Comparison of crystals that contain antimony by minimum optical phonon frequency, formation energy and Debye temperature

We calculate minimum optical phonon frequency, formation energy and Debye temperature for 13 crystals that contain antimony with PBE, using VASP, and list them below.

```
crystal               min. optical phonon at Γ (cm⁻¹)  formation energy (eV/atom)  elastic Debye temperature (K)
TaSbO4 (Cmmm)                                  −187.7                       −2.06                            406
YPtSb (half-Heusler)                            122.3                       −1.22                            260
Al3SbAs2 (Imm2)                                  74.8                       −0.36                            342
Al2SbP (P-4m2)                                   98.1                       −0.32                            368
Ga4SbAsP2 (Cm)                                   52.5                       −0.28                            338
Ga4SbAsP2 (R3m)                                  42.2                       −0.28                            322
Al2GaSb2As (P3m1)                                44.9                       −0.23                            294
Al2GaSb2As (Imm2)                                64.6                       −0.23                            292
Al2GaIn2Sb5 (Imm2)                               39.4                       −0.14                            232
GaIn3Sb4 (P-43m)                                 34.1                       −0.12                            200
Ga2InSb3 (P6_3mc)                                24.8                       −0.12                            216
GaIn2SbAs2 (P-3m1)                               49.1                       −0.01                            195
HgSb4 (P2_1/c)                                   18.5                        0.06                            117
```

- Of all entries, TaSbO4 has the highest Debye temperature, 406 K, and HgSb4 the lowest, 117 K.
- Sorting by Debye temperature roughly reverses the order by formation energy: the higher the Debye temperature, the lower the formation energy, on the whole.
- Exceptions exist, among them Ga4SbAsP2 (Cm) and YPtSb. The Debye temperature of Ga4SbAsP2 (Cm) is higher (338 K versus 260 K), while its formation energy is higher (−0.28 eV/atom versus −1.22 eV/atom).
- The mean Debye temperature is 211 K for the 4 crystals that contain indium and 304 K for all others.

The table lists imaginary frequencies as negative numbers. Where one appears, the structure is not stable in this form.